Calculations with PW91 in VASP 6.6.1 supply the effective electron mass and band gap of 16 crystals of three elements, and these values make up the table below. Before these calculations, the structures were relaxed with a different method, PBEsol. Unlike the other columns, the mean atomic mass is not calculated but obtained from the formula of each crystal.

| crystal | structure | electron mass (mₑ) | band gap (eV) | mean atomic mass (u) |
|---|---|---|---|---|
| Si2CO6 | C222 | 0.55 | 6.046 | 18.24 |
| AlGaO3 | R32 | 0.32 | 4.098 | 28.94 |
| ScAlN2 | R3m | 1.92 | 3.045 | 24.99 |
| AlInO3 | R32 | 0.27 | 2.637 | 37.96 |
| ZrSiO4 | P2_1 | 1.27 | 2.464 | 30.55 |
| CaTeO4 | P6_222 | 0.53 | 2.431 | 38.61 |
| BaTiO3 | R3m | 0.96 | 2.213 | 46.64 |
| Zn4SiS6 | Cc | 0.25 | 1.711 | 43.81 |
| SnCO4 | C2/m | 0.51 | 1.460 | 32.45 |
| GaAlAs2 | Cm | 0.07 | 1.130 | 61.64 |
| CdSnO3 | C2/m | 0.21 | 0.913 | 55.82 |
| Al3SbAs2 | P3m1 | 0.11 | 0.753 | 58.76 |
| GaAuS2 | R-3m | 0.25 | 0.647 | 82.70 |
| AlCuF4 | Cmmm | 0.66 | 0.616 | 27.75 |
| Mg2Hg3Te5 | Imm2 | 0.05 | 0.418 | 128.84 |
| Cd5Te4S | R3m | 0.07 | 0.361 | 110.45 |

Among these crystals, ScAlN2 has the largest effective electron mass and Mg2Hg3Te5 the smallest. The effective electron mass and the mean atomic mass tend to move in opposite directions: where the effective electron mass is larger, the mean atomic mass is mostly lower. The tendency does not hold in every case. Compare BaTiO3 and AlGaO3: the former has the larger effective electron mass (0.96 mₑ against 0.32 mₑ), but its mean atomic mass is higher (46.64 u against 28.94 u).